Computed mean nearest-neighbour distance and ionisation energy of some films with (001) faces

The table collects calculated mean nearest-neighbour distance and ionisation energy for 12 films with (001) faces. The method was PBEsol, and the program GPAW 26.7.0.

```
crystal       crystal structure    film  mean nearest-neighbour distance (Å)  ionisation energy (eV)
PbTe(001)             rock salt   9.7 Å                               3.1236                    4.52
BiVO4(001)               I4_1/a   5.8 Å                               1.8103                    7.27
NaAsF6(001)               Fm-3m   8.1 Å                               1.8225                    9.84
ZrO2(001)                rutile   4.8 Å                               1.9948                    4.67
MgTa2O6(001)           P4_2/mnm  18.4 Å                               1.9405                    7.49
Mg2ZnO3(001)             I4/mmm  19.0 Å                               2.1024                    4.47
RhSbS(001)                P2_13   6.0 Å                               2.3720                    4.82
ZnP2(001)              P4_32_12  18.4 Å                               2.2265                    5.01
GaAs(001)                  Pa-3   6.9 Å                               2.4369                    5.25
CdS(001)              rock salt   5.4 Å                               2.6080                    5.32
SnSe(001)             rock salt  14.9 Å                               2.8389                    4.06
CaSO4(001)                 Cmcm  10.5 Å                               1.6261                    7.16
```

On the whole, the mean nearest-neighbour distance is smaller where the ionisation energy is higher, though the tendency is not without exceptions. Compare CdS(001) with ZrO2(001). The ionisation energy of CdS(001) is 5.32 eV, that of ZrO2(001) 4.67 eV, and yet the mean nearest-neighbour distance of CdS(001) (2.6080 Å) is larger than that of ZrO2(001) (1.9948 Å). Likewise, GaAs(001) and Mg2ZnO3(001) do not follow the pattern. The ionisation energy of GaAs(001) is higher than that of Mg2ZnO3(001) (5.25 eV and 4.47 eV respectively), whereas its mean nearest-neighbour distance is larger (2.4369 Å against 2.1024 Å). Compare PbTe(001) and Mg2ZnO3(001). Their ionisation energy is almost equal, at 4.52 eV and 4.47 eV, whereas the mean nearest-neighbour distance is 3.1236 Å for the one and 2.1024 Å for the other.